I run PBE calculations in VASP for 8 crystals of space group P312 that contain tellurium, and the table shows the resulting density, formation energy, mean nearest-neighbour distance and lattice parameter c.

```
crystal      density (g/cm³)  formation energy (eV/atom)  mean nearest-neighbour distance (Å)  c (Å)
MnCdTe2                 6.51                     −0.1480                               2.9447  6.877
Mn3ZnCd2Te6             6.47                     −0.1236                               2.9261  6.808
Mn3Zn2CdTe6             6.48                     −0.1205                               2.8931  6.680
MnZnTe2                 6.48                     −0.1162                               2.8745  6.556
SrGeTeSe6               4.71                     −0.2914                               2.6368  6.890
SrGeTeS6                3.47                     −0.3408                               2.4841  6.630
LuTiTeO6                6.52                     −2.3812                               2.0286  4.738
SrGeTeO6                5.05                     −1.8177                               2.0064  5.493
```

MnZnTe2 has the highest formation energy in the table, −0.1162 eV/atom, and LuTiTeO6 the lowest, −2.3812 eV/atom. Crystals with a higher formation energy mostly have a larger mean nearest-neighbour distance as well, though not without exception. Compare MnZnTe2 with MnCdTe2. The formation energy is −0.1162 eV/atom for MnZnTe2 and −0.1480 eV/atom for MnCdTe2. The mean nearest-neighbour distance is 2.8745 Å and 2.9447 Å. So MnZnTe2 has the higher formation energy and yet the smaller mean nearest-neighbour distance. The crystals that contain manganese (4 of them) have a mean formation energy of −0.1271 eV/atom, the others one of −1.2078 eV/atom.